The table below lists the change in volume per atom and substitution energy of 6 phosphorus-doped crystals, all calculated with LDA in SIESTA.

| crystal | crystal structure | defect | change in volume (%) | substitution energy (eV) |
|---|---|---|---|---|
| CdS | wurtzite | P-doped, +0.75% biaxial strain in the (0001) plane, cell of 36 atoms | 0.02 | 2.6 |
| TaMoSe2S2 | P3m1 | P-doped, cell of 24 atoms | -0.04 | 2.3 |
| Mo2Te3S | P3m1 | P-doped, cell of 24 atoms | -0.31 | 1.4 |
| WMoTeS3 | P3m1 | P-doped, cell of 24 atoms | -0.64 | 1.7 |
| Mg2Si | antifluorite | P-doped, cell of 24 atoms | -0.77 | -0.9 |
| HgTe | zinc blende | P-doped, cell of 32 atoms | -2.48 | 0.8 |

In general, a higher substitution energy goes along with a larger change in volume per atom in this set. P-doped WMoTeS3 and P-doped Mo2Te3S go against this: P-doped WMoTeS3 has the higher substitution energy of the two (1.7 eV against 1.4 eV), yet its change in volume per atom is smaller (-0.64 % against -0.31 %). The 3 crystals that contain tellurium have a mean change in volume per atom of -1.14 %, while the remaining ones average -0.26 %.

The defects are neutral, and their energies refer to atoms exchanged with the pure elements.